Calculated minimum direct gaps of crystals of space group C2

For 7 crystals of space group C2, the minimum direct gaps were calculated with rev-vdW-DF2, using VASP, and are collected in the following table. The calculations were done on structures that had previously been relaxed with PBEsol. No calculation was needed for the mean atomic mass, since it follows from the formula.

```
crystal     mean atomic mass (u)  minimum direct gap (eV)
ZrSi2O6                     27.0                    5.366
Si2GeO6                     25.0                    4.891
TiSi2O6                     22.2                    4.361
Si2SnO6                     30.1                    3.491
K2Hg3Ge2S8                  72.1                    1.990
K2Hg3Pb2S8                  90.1                    1.170
TeSe5                       87.1                    0.303
```

The mean atomic mass and the minimum direct gap broadly run in opposite directions: the crystals with a higher mean atomic mass mostly have a smaller minimum direct gap. This does not hold for ZrSi2O6 and TiSi2O6. The mean atomic mass of ZrSi2O6 is higher (27.0 u against 22.2 u), but its minimum direct gap is larger, at 5.366 eV against 4.361 eV. Of all crystals listed, ZrSi2O6 has the largest minimum direct gap, at 5.366 eV, and TeSe5 the smallest, at 0.303 eV. For the 4 crystals that contain oxygen, the mean minimum direct gap is 4.527 eV. For the remaining ones, it is 1.154 eV.